### Table of minimum direct gap and mean nearest-neighbour distance for sheets that contain bismuth

Below are the minimum direct gap and mean nearest-neighbour distance of 19 sheets that contain bismuth. All values were calculated with WC using SIESTA.

| crystal | minimum direct gap (eV) | mean nearest-neighbour distance (Å) |
|---|---|---|
| PbBi2Te4 | 1.31 | 3.13 |
| BiSbTe3 | 1.06 | 3.06 |
| BiSbI6 | 2.47 | 3.04 |
| CdBi2Te4 | 1.12 | 3.04 |
| BiSb5Te9 | 0.92 | 3.04 |
| GeBi2Te4 | 1.21 | 3.03 |
| Bi2Te2Se | 1.27 | 3.03 |
| BiSbTe2Se | 1.01 | 2.99 |
| GeBiSbTe4 | 1.00 | 2.99 |
| Bi4Te3Se2S | 1.22 | 2.98 |
| BiSbTeSe2 | 1.22 | 2.92 |
| Bi2Se3 | 1.32 | 2.91 |
| BiSbSe3 | 1.12 | 2.88 |
| BiSb5Se9 | 0.84 | 2.85 |
| BiSbBr6 | 2.71 | 2.84 |
| GeBiSbSe4 | 1.01 | 2.79 |
| BiSbS3 | 1.20 | 2.75 |
| BiSbCl6 | 2.91 | 2.69 |
| GeBiSbS4 | 0.93 | 2.65 |

At the top end of the minimum direct gap column is BiSbCl6 (2.91 eV), and at the bottom end is BiSb5Se9 (0.84 eV). Knowing the minimum direct gap of a crystal in this table tells us little about its mean nearest-neighbour distance.